**Computed formation energy and mean nearest-neighbour distance for crystals that contain hafnium**

The following table holds formation energy and mean nearest-neighbour distance of 11 crystals that contain hafnium, as computed with PBEsol in Quantum ESPRESSO 7.5. The mean atomic mass follows from the formula of each crystal and is no output of the calculations.

\begin{tabular}{lrrr}
\hline
crystal & formation energy (eV/atom) & mean atomic mass (u) & mean nearest-neighbour distance (Å) \\
\hline
Hf2ZnPd (P4/mmm) & -0.42 & 132.19 & 2.8303 \\
Hf3Rh3SiGe2 (P-6) & -0.98 & 113.06 & 2.5543 \\
ZrHfC2 (Imma) & -0.98 & 73.43 & 2.3144 \\
Rb2Hf2O5 (P4/mmm) & -2.82 & 67.55 & 2.2136 \\
HfNbN2 (Imma) & -1.59 & 74.85 & 2.2108 \\
Sr2ZrHfO6 (P4/mbm) & -3.44 & 54.09 & 2.1716 \\
Hf3W2MoN6 (P-62m) & -1.02 & 90.26 & 2.1669 \\
Hf2W3N5 (I4/mmm) & -0.78 & 97.85 & 2.1414 \\
Hf3SiO8 (P2/m) & -3.30 & 57.63 & 1.9493 \\
HfTi3O8 (P-4m2) & -3.15 & 37.51 & 1.9335 \\
HfMoO5 (Cm) & -2.55 & 50.63 & 1.8730 \\
\hline
\end{tabular}

The mean nearest-neighbour distance spans from 1.8730 Å for HfMoO5 to 2.8303 Å for Hf2ZnPd. The mean atomic mass and the mean nearest-neighbour distance tend to rise together here: a higher mean atomic mass usually comes with a larger mean nearest-neighbour distance. Hf2W3N5 and Rb2Hf2O5 do not fit the tendency. With the higher mean atomic mass (97.85 u against 67.55 u), Hf2W3N5 still has the smaller mean nearest-neighbour distance (2.1414 Å against 2.2136 Å).